## Ionisation energy, band gap and surface energy of films that contain scandium

Here are 7 films that contain scandium. Their ionisation energy, band gap and surface energy were calculated with LDA in SIESTA.

| crystal | crystal structure | film | ionisation energy (eV) | band gap (eV) | surface energy (J/m²) |
|---|---|---|---|---|---|
| Sc2SeC(11-20) | R3m | 5.6 Å | 3.56 | 0.899 | 0.943 |
| ScInN2(110) | P4/mmm | 9.2 Å | 4.02 | 0.198 | 1.229 |
| ScAlN2(110) | P4/mmm | 12.8 Å | 3.73 | 1.087 | 1.382 |
| ScInCdO4(11-20) | R3m | 5.1 Å | 5.53 | 1.434 | 1.397 |
| Sc2AlN3(001) | Cmcm | 4.3 Å | 3.60 | 0.948 | 1.453 |
| Sc5InN6(100) | C2/m | 6.8 Å | 3.76 | 0.672 | 1.615 |
| ScN(11-20) | P6_3/mmc | 5.5 Å | 3.18 | 0.963 | 1.778 |

The band gap says little about the surface energy here. ScInCdO4(11-20) has the largest band gap (1.434 eV), ScInN2(110) the smallest (0.198 eV).